## Band gap, effective hole mass and formation energy for a set of crystals of space group Cm

We calculated the band gap, effective hole mass and formation energy of 9 crystals of space group Cm. The method was PBEsol, and the program was VASP. The results fill the table below. PBEsol tends to give band gaps that are smaller than the measured values.

| crystal | band gap (eV) | hole mass (mₑ) | formation energy (eV/atom) |
|---|---|---|---|
| In8AsP7 | 0.4 | 0.117 | −0.096 |
| Al2B4Sb2As3P | 0.4 | 0.254 | 0.090 |
| CuAg2Se3C3N3 | 1.7 | 0.508 | 0.344 |
| Sc4Ga3N7 | 1.1 | 0.451 | −1.221 |
| Al3GaIn2Sb2As4 | 0.5 | 0.092 | −0.232 |
| GaIn4BN6 | 0.6 | 0.244 | −0.222 |
| Zn2CdSn3O6 | 1.1 | 0.345 | −1.315 |
| Sc2Zn2GaInO8 | 1.7 | 2.008 | −2.254 |
| Mg3ZnCd2Te6 | 1.3 | 0.255 | −0.597 |

The 3 crystals that contain arsenic have a mean band gap of 0.4 eV. The others average 1.2 eV. As a rule, the effective hole mass goes up with the band gap. It is a tendency, not a law. The tendency does not hold for Al3GaIn2Sb2As4 and Al2B4Sb2As3P. With 0.5 eV against 0.4 eV, Al3GaIn2Sb2As4 has the larger band gap, but with 0.092 mₑ against 0.254 mₑ, its effective hole mass is smaller.